# Crystals of space group P-4m2: minimum direct gaps

We calculated the minimum direct gaps of 10 crystals of space group P-4m2 with revPBE, using Elk 10.4.9. The results are summarized in the table. The crystal structures had been relaxed with PBEsol before these calculations. The mean atomic mass comes from the formula of each crystal rather than from the calculations. Whether every crystal here can be made is beyond what these calculations show. Some of them exist only on paper.

| crystal | minimum direct gap (eV) | mean atomic mass (u) |
|---|---|---|
| GaAlN2 | 2.865 | 31 |
| AlGa2InP4 | 1.527 | 51 |
| Ga2AsP | 1.207 | 61 |
| Al2SbAs | 0.796 | 63 |
| Al2AsP | 1.520 | 40 |
| AlGa3Sb2As2 | 0.440 | 79 |
| ZrHfO4 | 4.418 | 56 |
| GaAlP2 | 1.740 | 40 |
| In2AsP | 0.235 | 84 |
| AlGa3As2P2 | 1.305 | 56 |

Crystals with a higher mean atomic mass tend to have a smaller minimum direct gap. Compare ZrHfO4 with Al2AsP: the mean atomic mass is 56 u for ZrHfO4 and 40 u for Al2AsP, so ZrHfO4 has the higher mean atomic mass. Its minimum direct gap, however, is larger, 4.418 eV against 1.520 eV. On average, the minimum direct gap is 0.917 eV for the 6 crystals that contain arsenic, and 2.638 eV for the rest.